## Table of work function, mean nearest-neighbour distance, density of states near the Fermi level and surface energy for films with (0001) faces

Calculated values (PBE, Quantum ESPRESSO 7.5) of the work function, mean nearest-neighbour distance, density of states near the Fermi level and surface energy for 15 films with (0001) faces follow.

| crystal | crystal structure | film | work function (eV) | mean nearest-neighbour distance (Å) | DOS within 0.2 eV of the Fermi level (states/eV per atom) | surface energy (J/m²) |
|---|---|---|---|---|---|---|
| La(0001) | P6_3/mmc | 15.2 Å | 3.1 | 3.6507 | 1.700 | 0.689 |
| Li(0001) | hcp | 12.7 Å | 3.3 | 2.9898 | 0.520 | 0.513 |
| Pb(0001) | hcp | 5.8 Å | 3.7 | 3.3502 | 0.501 | 0.198 |
| NbMo2(0001) | CdI2 type | 14.0 Å | 3.9 | 2.6692 | 0.819 | 3.090 |
| In(0001) | P6_3/mmc | 5.5 Å | 3.9 | 3.3834 | 0.730 | 0.330 |
| LiAg2(0001) | P-3m1 | 20.6 Å | 4.0 | 2.7617 | 0.286 | 0.561 |
| ScHf3(0001) | P6_3/mmc | 5.0 Å | 4.0 | 2.9216 | 1.753 | 1.542 |
| Pt2Si3(0001) | P6_3/mmc | 18.2 Å | 4.3 | 2.4598 | 0.317 | 1.111 |
| Nb3Te4(0001) | P6_3/m | 9.1 Å | 4.4 | 2.7551 | 0.817 | 0.811 |
| Tc(0001) | hcp | 17.6 Å | 4.7 | 2.6217 | 0.856 | 2.223 |
| Cu(0001) | hcp | 12.6 Å | 4.8 | 2.5602 | 0.352 | 1.308 |
| FeCo2(0001) | CdI2 type | 18.5 Å | 5.0 | 2.4918 | 1.175 | 2.244 |
| Ru(0001) | hcp | 8.6 Å | 5.0 | 2.6023 | 1.263 | 2.680 |
| Pd(0001) | P6_3/mmc | 4.5 Å | 5.2 | 2.7877 | 2.424 | 1.336 |
| Au(0001) | hcp | 12.2 Å | 5.3 | 2.9207 | 0.316 | 0.680 |

Of all entries, NbMo2(0001) has the highest surface energy, at 3.090 J/m², and Pb(0001) the lowest, at 0.198 J/m². Crystals with a larger mean nearest-neighbour distance mostly have a lower surface energy.

NbMo2(0001) and Pt2Si3(0001) do not fit. The mean nearest-neighbour distance is larger for NbMo2(0001) (2.6692 Å against 2.4598 Å), while the surface energy of NbMo2(0001) is higher (3.090 J/m² against 1.111 J/m²). ScHf3(0001) has a larger mean nearest-neighbour distance than Nb3Te4(0001) (2.9216 Å against 2.7551 Å), yet a higher surface energy (1.542 J/m² against 0.811 J/m²). This pair is a further exception. Cu(0001) and Ru(0001) have nearly the same mean nearest-neighbour distance (2.5602 Å and 2.6023 Å) but clearly different surface energy (1.308 J/m² and 2.680 J/m²).